# Band gaps of crystals that contain rubidium

Listed here are 11 crystals that contain rubidium with their band gaps. The values come from calculations with r2SCAN, run in GPAW. The geometries used here come from an earlier relaxation with PBEsol. The mean atomic mass is not a calculated result. It follows from the chemical formula.

```
crystal              mean atomic mass (u)  band gap (eV)
CsRbSnI6 (F-43m)                    122.1          0.182
RbGeI2Br (Cm)                        98.4          0.859
Rb2TeI3Cl3 (R3m)                     87.3          2.032
RbInS2 (I-42d)                       66.1          2.424
CsRbW4O12 (F-43m)                    63.7          0.000
RbIF2 (R-3m)                         62.6          2.982
CsRbGe2Cl6 (P4/mmm)                  57.6          0.742
Rb2SnCl6 (Fm-3m)                     55.8          3.011
RbScS2 (R-3m)                        48.6          2.096
RbNbO3 (Amm2)                        45.3          2.594
RbH (rock salt)                      43.2          3.303
```

A higher mean atomic mass goes, on the whole, with a smaller band gap. Against the trend, RbGeI2Br combines a higher mean atomic mass than CsRbW4O12 (98.4 u versus 63.7 u) with a larger band gap (0.859 eV versus 0.000 eV). A further exception is RbInS2: its mean atomic mass of 66.1 u is higher than the 57.6 u of CsRbGe2Cl6, yet its band gap of 2.424 eV is larger than that of CsRbGe2Cl6 (0.742 eV).